Table: mean nearest-neighbour distance, density and band gap of crystals of three elements

Calculations with revPBE in GPAW 26.7.0 gave the mean nearest-neighbour distance, density and band gap listed here. The table holds 8 crystals of three elements. The mean atomic mass does not depend on the method. It follows from the formula.

| crystal | mean atomic mass (u) | mean nearest-neighbour distance (Å) | density (g/cm³) | band gap (eV) |
|---|---|---|---|---|
| Ni2PdSn (F-43m) | 86 | 2.6687 | 9.7 | 0.0 |
| HfMoC (P3m1) | 95 | 2.1957 | 11.0 | 0.0 |
| B2SbAs (P3m1) | 55 | 2.1484 | 5.6 | 0.6 |
| Al2SbAs (P-4m2) | 63 | 2.5735 | 3.8 | 0.7 |
| NaSnN (P6_3mc) | 52 | 2.3365 | 4.7 | 0.9 |
| SrSnO3 (cubic perovskite) | 51 | 2.2354 | 6.0 | 0.9 |
| NaMgAs (P4/nmm) | 41 | 2.8302 | 2.8 | 1.0 |
| Y2MgTe4 (P-6m2) | 102 | 2.8962 | 4.1 | 1.2 |

As a rule, a larger band gap comes with a lower density. The rule is not strict. The tendency does not hold for NaSnN and Al2SbAs. The band gap is 0.9 eV for NaSnN and 0.7 eV for Al2SbAs. The density is 4.7 g/cm³ for NaSnN and 3.8 g/cm³ for Al2SbAs, so higher for NaSnN.

Measured band gaps are usually larger than those from revPBE. Keep in mind that revPBE usually overestimates volumes a little. The densities are therefore a little low.